## Mean nearest-neighbour distance and density of crystals that contain platinum

For 9 crystals that contain platinum, the mean nearest-neighbour distance and density were calculated with PBEsol using VASP 6.6.1, and the results are collected in the table below. The mean atomic mass needs no calculation, since it follows from the formula alone.

| crystal | mean nearest-neighbour distance (Å) | mean atomic mass (u) | density (g/cm³) |
|---|---|---|---|
| Fe9NiPdPt (Pm) | 2.4600 | 72 | 9.94 |
| Ni3PtTe3Se (P3m1) | 2.5917 | 104 | 9.66 |
| Fe2Ni3Pt3 (Pmmm) | 2.5572 | 109 | 14.41 |
| Co3Pd3Pt2 (P4mm) | 2.5604 | 111 | 13.88 |
| Li2Pt3 (R-3m) | 2.6066 | 120 | 14.40 |
| Pt3SnTe8 (P-3m1) | 2.7272 | 144 | 9.35 |
| In2Pt8Te (P4/mmm) | 2.7554 | 174 | 17.19 |
| AgAu3Pt (P1) | 2.8184 | 179 | 18.05 |
| PtPb2 (I4/mcm) | 2.9447 | 203 | 14.54 |

PtPb2 has the largest mean nearest-neighbour distance in the table, at 2.9447 Å, whereas the smallest mean nearest-neighbour distance belongs to Fe9NiPdPt, at 2.4600 Å. As the mean nearest-neighbour distance becomes larger, the mean atomic mass mostly becomes higher too, with some exceptions. Compare Ni3PtTe3Se with Fe2Ni3Pt3: Ni3PtTe3Se has the larger mean nearest-neighbour distance (2.5917 Å against 2.5572 Å) but the lower mean atomic mass (104 u against 109 u).